The table lists the effective electron mass and minimum direct gap of 7 crystals of space group Pnma, calculated with mBJ in VASP 6.6.1. Before these calculations, the structures were relaxed with PBEsol. The mean atomic mass in the table was not a calculated result but followed from the formula.

| crystal | electron mass (mₑ) | mean atomic mass (u) | minimum direct gap (eV) |
|---|---|---|---|
| K3LiGe4 | 0.99 | 51.8 | 1.85 |
| Cs3LiGe4 | 0.66 | 87.0 | 1.45 |
| Cs2S | 0.66 | 99.3 | 3.83 |
| MgSiO3 | 0.51 | 20.1 | 7.33 |
| MgGeO3 | 0.46 | 29.0 | 4.67 |
| K2S | 0.46 | 36.8 | 4.85 |
| Na2S | 0.41 | 26.0 | 4.78 |

Where the effective electron mass was larger, the mean atomic mass was usually higher too. Against this, K3LiGe4 had a larger effective electron mass than Cs2S (0.99 mₑ and 0.66 mₑ), while its mean atomic mass was lower (51.8 u and 99.3 u).